Electron affinity and surface energy for a set of films that contain indium

The values below are calculated, not measured. They give the electron affinity and surface energy of 18 films that contain indium, from PBEsol runs in the unnamed plane-wave code.

```
crystal            crystal structure    film  electron affinity (eV)  surface energy (J/m²)
InF3(11-20)                     R-3c   5.4 Å                    6.15                  0.696
In2O3(11-20)                    R-3c  11.0 Å                    6.05                  1.373
AlGa3InP5(11-20)                 R3m   5.9 Å                    5.03                  0.877
AlGa2In3P6(100)                   C2   6.0 Å                    4.79                  0.793
Al2In3As5(11-20)                 R3m   6.3 Å                    4.77                  0.645
Ga2InSb2As(11-20)               P3m1   6.5 Å                    4.63                  0.486
GaIn2As3(11-20)                 P3m1   6.3 Å                    4.63                  0.586
GaIn3AsN3(11-20)                P3m1   7.1 Å                    4.50                  0.564
GaInS2(100)                   Pmn2_1   3.8 Å                    4.47                  0.274
In2S3(10-10)                    R-3c   3.8 Å                    4.46                  0.242
Ga2InB2Sb5(11-20)                R3m   8.2 Å                    4.35                  0.380
Al2In2P3N(11-20)                P3m1   5.8 Å                    4.34                  0.813
AlGaIn4As6(010)                   Cm  12.6 Å                    4.16                  0.570
In5Sb2P3(100)                  I-4m2   8.7 Å                    4.07                  0.521
ScInSe2(11-20)                   R3m   7.6 Å                    4.06                  0.533
LiInO2(100)                 I4_1/amd   6.5 Å                    3.64                  0.791
YScInN3(11-20)                  P3m1   6.6 Å                    2.93                  2.028
Li2ScInO4(100)                 I-4m2  10.6 Å                    2.71                  0.866
```

The surface energy is highest for YScInN3(11-20) (2.028 J/m²) and lowest for In2S3(10-10) (0.242 J/m²). Knowing the electron affinity of a crystal here does not tell us much about its surface energy. Split the table in two. The 3 crystals that contain scandium have a mean surface energy of 1.142 J/m². The remaining ones average 0.641 J/m².